**Films that contain molybdenum: density of states near the Fermi level, surface energy and work function**

Let us work through a set of 11 films that contain molybdenum. Their density of states near the Fermi level, surface energy and work function were calculated with VASP 6.6.1 at the r2SCAN level and are listed below.

| crystal | crystal structure | film | DOS within 0.2 eV of the Fermi level (states/eV per atom) | surface energy (J/m²) | work function (eV) |
|---|---|---|---|---|---|
| MoB2(11-20) | P6/mmm | 7.5 Å | 0.64 | 2.29 | 5.2 |
| MoO2(001) | Fd-3m | 6.1 Å | 0.35 | 0.29 | 5.1 |
| Al3Ru4Mo(100) | I4/mmm | 10.6 Å | 0.61 | 2.64 | 4.9 |
| MoAs2(110) | C2/m | 12.1 Å | 0.55 | 1.11 | 4.8 |
| MoSiGe(010) | Fdd2 | 8.8 Å | 0.49 | 1.52 | 4.3 |
| TiMoC(100) | I-4m2 | 6.3 Å | 0.68 | 2.23 | 4.0 |
| TaMo2(100) | Fmmm | 4.8 Å | 1.36 | 3.49 | 3.9 |
| Mo6C5(110) | C2/m | 4.4 Å | 0.71 | 2.26 | 3.9 |
| Ta2Mo5(001) | I4/mmm | 11.1 Å | 1.37 | 4.01 | 3.9 |
| HfNb2MoC4(010) | C2/m | 7.9 Å | 0.49 | 3.13 | 3.7 |
| TiNb2Mo3(101) | P4/mmm | 12.0 Å | 1.04 | 2.83 | 3.6 |

Reading down the surface energy column, Ta2Mo5(001) has the highest value at 4.01 J/m², and MoO2(001) has the lowest at 0.29 J/m². There is a clear tendency here: where the surface energy is higher, the density of states near the Fermi level is usually higher too. Compare HfNb2MoC4(010) and TiMoC(100). HfNb2MoC4(010) has the higher surface energy, 3.13 J/m² against 2.23 J/m². But its density of states near the Fermi level, 0.49 states/eV per atom, is lower than the 0.68 states/eV per atom of TiMoC(100).